Listed here are 11 germanium vacancies in crystals that contain germanium with their outward shift of the neighbours and maximum shift of a host atom, all calculated with PET-MAD-S 1.6 using UPET.

```
crystal,crystal structure,defect,mean outward shift of neighbours (Å),max. shift of a host atom (Å)
Ge3N4,Fd-3m,"Ge vacancy (4-fold site), cell of 27 atoms",0.254,0.266
Si2GeC,P3m1,"Ge vacancy, +2% biaxial strain in the (0001) plane, cell of 35 atoms",0.238,0.427
Ge2SnTe3,Cm,"Ge vacancy (site 2 of 2), cell of 23 atoms",0.081,0.273
Ge3SnTe3Se,P1,"Ge vacancy (site 3 of 3), −1% biaxial strain in the (001) plane, cell of 31 atoms",0.070,0.244
Pt2Ge,P-62m,"Ge vacancy (site 1 of 2), cell of 26 atoms",-0.076,0.932
Si4GeC3,P-43m,"Ge vacancy, cell of 63 atoms",-0.147,0.147
SiGe2Pb,P-4m2,"Ge vacancy, cell of 31 atoms",-0.314,0.574
SiGe9,R3m,"Ge vacancy (site 1 of 9), cell of 29 atoms",-0.323,0.340
SiGe5,Imm2,"Ge vacancy (next to 2 Ge and 2 Si), cell of 29 atoms",-0.346,0.402
GePb,zinc blende,"Ge vacancy, cell of 31 atoms",-0.389,0.389
GeSn,zinc blende,"Ge vacancy, cell of 31 atoms",-0.408,0.408
```

In this table the maximum shift of a host atom and the outward shift of the neighbours show no clear relation. The outward shift of the neighbours ranges from −0.408 Å for the Ge vacancy in GeSn to 0.254 Å for the Ge vacancy in Ge3N4.